# Table of mean nearest-neighbour distance, maximum zone-centre phonon frequency without LO shift and minimum optical phonon frequency for crystals of space group P6_3/mmc

The table listed the mean nearest-neighbour distance, maximum zone-centre phonon frequency without LO shift and minimum optical phonon frequency of 9 crystals of space group P6_3/mmc, calculated with PBEsol in GPAW 26.7.0. Mean atomic masses were taken from the composition given by each formula and were not part of the calculated results.

| crystal | mean nearest-neighbour distance (Å) | mean atomic mass (u) | max. phonon at Γ, no LO shift (cm⁻¹) | min. optical phonon at Γ (cm⁻¹) |
|---|---|---|---|---|
| LiAuTe | 2.8535 | 110.50 | 202 | −68.4 |
| NaAuSe | 2.7787 | 99.64 | 152 | 28.6 |
| GaInSe3 | 2.5855 | 84.29 | 270 | −118.5 |
| SrAgP | 2.7614 | 75.49 | 252 | 78.4 |
| Cu | 2.5296 | 63.55 | 258 | 80.6 |
| TiNb2AlC2 | 2.2653 | 47.45 | 671 | 74.5 |
| ZrBeSi | 2.3620 | 42.77 | 680 | 188.0 |
| Ti3GaC2 | 2.2081 | 39.56 | 674 | 77.4 |
| NaLiS2 | 2.4289 | 23.51 | 479 | −46.5 |

Crystals with a larger mean nearest-neighbour distance tended to have a lower maximum zone-centre phonon frequency without LO shift. The tendency did not hold for LiAuTe and NaAuSe. With a larger mean nearest-neighbour distance (2.8535 Å against 2.7787 Å), LiAuTe nevertheless had the higher maximum zone-centre phonon frequency without LO shift of the two (202 cm⁻¹ against 152 cm⁻¹). Of the crystals listed, LiAuTe had the largest mean nearest-neighbour distance, 2.8535 Å, and Ti3GaC2 had the smallest mean nearest-neighbour distance, 2.2081 Å.

Negative numbers in the phonon table denoted imaginary frequencies. Their presence meant that the structure was not stable in this form.